# Calculated elastic constant C12, Debye temperature, elastic constant C33 and elastic constant C44 of crystals of space group P4/mmm

SevenNet-l3i5 calculations in SevenNet 0.13.0 gave the elastic constant C12, Debye temperature, elastic constant C33 and elastic constant C44 listed here for 11 crystals of space group P4/mmm. These calculations do not show whether all of these crystals can be made. Some exist only on paper.

\begin{tabular}{lrrrr}
\hline
crystal & C12 (GPa) & elastic Debye temperature (K) & C33 (GPa) & C44 (GPa) \\
\hline
SrZrAl2O6 & 142.12 & 700.2 & 353.31 & 122.59 \\
Ba2TiRuO6 & 114.51 & 497.9 & 259.00 & 87.54 \\
Sr2CaHf3O9 & 77.16 & 494.6 & 345.53 & 68.21 \\
SrHf2PbO6 & 82.63 & 433.5 & 326.79 & 69.92 \\
KGdRu2O6 & 102.96 & 432.3 & 259.98 & 51.72 \\
V2FeRu & 207.88 & 360.8 & 386.64 & 41.53 \\
LaTi2BiO6 & 111.74 & 352.2 & 232.30 & 19.11 \\
Ti2RuMo & 151.41 & 336.2 & 279.63 & 40.22 \\
BaZn4Si3 & 42.17 & 256.3 & 95.87 & 28.60 \\
BaCaW2S6 & 80.53 & 248.5 & 124.65 & 14.20 \\
Ba3CdP2O & 18.12 & 180.5 & 95.67 & 7.62 \\
\hline
\end{tabular}

Of all entries, SrZrAl2O6 has the highest Debye temperature, at 700.2 K, while Ba3CdP2O has the lowest, at 180.5 K. Broadly, elastic constant C44 and Debye temperature rise together, so a higher elastic constant C44 usually means a higher Debye temperature. The trend fails for SrHf2PbO6 against Sr2CaHf3O9. With the higher elastic constant C44 (69.92 GPa against 68.21 GPa), SrHf2PbO6 has the lower Debye temperature (433.5 K against 494.6 K). Averaged over the 3 crystals that contain strontium, the Debye temperature is 542.8 K, against 333.1 K for the remainder.